This table gives calculated band gaps of 10 crystals that contain germanium. The calculations were done with HSE03 in VASP 6.6.1. Structure relaxation had been done beforehand with PBEsol. Unlike the other values, the mean atomic mass comes directly from the formula.

```
crystal,band gap (eV),mean atomic mass (u)
ScNbGe2O8 (I-4),4.18,34.26
Hf2Si2GeSnN8 (Pm),2.96,51.18
ZrTiGe2O6 (Pmm2),2.26,38.03
Ge3Sn3N8 (Pm),1.86,49.01
TiPdGe (half-Heusler),0.85,75.64
SiGe3 (P-4m2),0.84,61.49
Si3Ge (P-4m2),0.79,39.22
Pd2SiGe (P2_1),0.00,78.39
CsRbGeI6 (F-43m),0.00,116.93
Ge7Sn (P3m1),0.00,78.39
```

A larger band gap tends to come with a lower mean atomic mass. The trend does not always hold. Hf2Si2GeSnN8 has a larger band gap than Si3Ge (2.96 eV against 0.79 eV), yet its mean atomic mass is higher: 51.18 u compared with 39.22 u.